### Maximum zone-centre phonon frequency without LO shift, mean nearest-neighbour distance and minimum optical phonon frequency: results for crystals that contain iridium

For 9 crystals that contain iridium, we calculated maximum zone-centre phonon frequency without LO shift, mean nearest-neighbour distance and minimum optical phonon frequency with PBE in VASP. The results are in the table.

| crystal | max. phonon at Γ, no LO shift (cm⁻¹) | mean nearest-neighbour distance (Å) | min. optical phonon at Γ (cm⁻¹) |
|---|---|---|---|
| CrIr3 (Cu3Au type) | 177.78 | 2.701 | 120 |
| NiIrSi2 (Pmc2_1) | 424.10 | 2.345 | 116 |
| ZnIr2B2 (I4/mmm) | 714.33 | 2.241 | 130 |
| TaIrO4 (Cmmm) | 717.86 | 2.018 | 48 |
| TaCo2Ir (P4/mmm) | 230.44 | 2.643 | 122 |
| Al3RhIr2 (P4/mmm) | 413.66 | 2.602 | 90 |
| Co2Ir (CdI2 type) | 280.70 | 2.511 | 103 |
| ScIr3 (Cu3Au type) | 252.74 | 2.789 | 119 |
| IrSe2 (Pa-3) | 225.25 | 2.520 | 26 |

A higher maximum zone-centre phonon frequency without LO shift tends to go with a smaller mean nearest-neighbour distance. ScIr3 and IrSe2 break the trend. With 252.74 cm⁻¹, the maximum zone-centre phonon frequency without LO shift of ScIr3 is higher than the 225.25 cm⁻¹ of IrSe2. The mean nearest-neighbour distance of ScIr3 is larger, though: 2.789 Å against 2.520 Å. ScIr3 has the largest mean nearest-neighbour distance, at 2.789 Å. TaIrO4 has the smallest mean nearest-neighbour distance, at 2.018 Å.